### Crystals that contain tellurium: formation energy and elastic constant C12

This page collects 12 crystals that contain tellurium together with their formation energy and elastic constant C12, which we calculated with PBE using the unnamed plane-wave code.

```json
[
  {"crystal": "In2Te5", "structure": "I4/m", "formation energy (eV/atom)": -0.23, "C12 (GPa)": -3.51},
  {"crystal": "Li3TlTe3", "structure": "Pm-3m", "formation energy (eV/atom)": -0.50, "C12 (GPa)": 13.97},
  {"crystal": "SnPb2Te2Se", "structure": "P-3m1", "formation energy (eV/atom)": -0.42, "C12 (GPa)": 19.57},
  {"crystal": "GeSnTeSe", "structure": "R3m", "formation energy (eV/atom)": -0.26, "C12 (GPa)": 19.71},
  {"crystal": "Pb4TeSe3", "structure": "R3m", "formation energy (eV/atom)": -0.50, "C12 (GPa)": 22.40},
  {"crystal": "HgPbTeSe", "structure": "R3m", "formation energy (eV/atom)": -0.25, "C12 (GPa)": 29.46},
  {"crystal": "Mg2Zn3Te3Se2", "structure": "R3m", "formation energy (eV/atom)": -0.73, "C12 (GPa)": 29.62},
  {"crystal": "Hg3TeS2", "structure": "P3m1", "formation energy (eV/atom)": -0.12, "C12 (GPa)": 31.93},
  {"crystal": "Mg6TeSe4S", "structure": "P3m1", "formation energy (eV/atom)": -1.21, "C12 (GPa)": 35.43},
  {"crystal": "Eu2TeS", "structure": "P4/mmm", "formation energy (eV/atom)": -1.84, "C12 (GPa)": 35.54},
  {"crystal": "Mg2TeSe", "structure": "P-6m2", "formation energy (eV/atom)": -1.00, "C12 (GPa)": 39.67},
  {"crystal": "MoTeO6", "structure": "P4mm", "formation energy (eV/atom)": -1.27, "C12 (GPa)": 179.91}
]
```

The formation energy and the elastic constant C12 broadly move in opposite directions here, with a higher formation energy typically paired with a lower elastic constant C12. Hg3TeS2 and Li3TlTe3 break the pattern: Hg3TeS2 has the higher formation energy of the two (-0.12 eV/atom versus -0.50 eV/atom), and still its elastic constant C12 (31.93 GPa) is higher than that of Li3TlTe3 (13.97 GPa).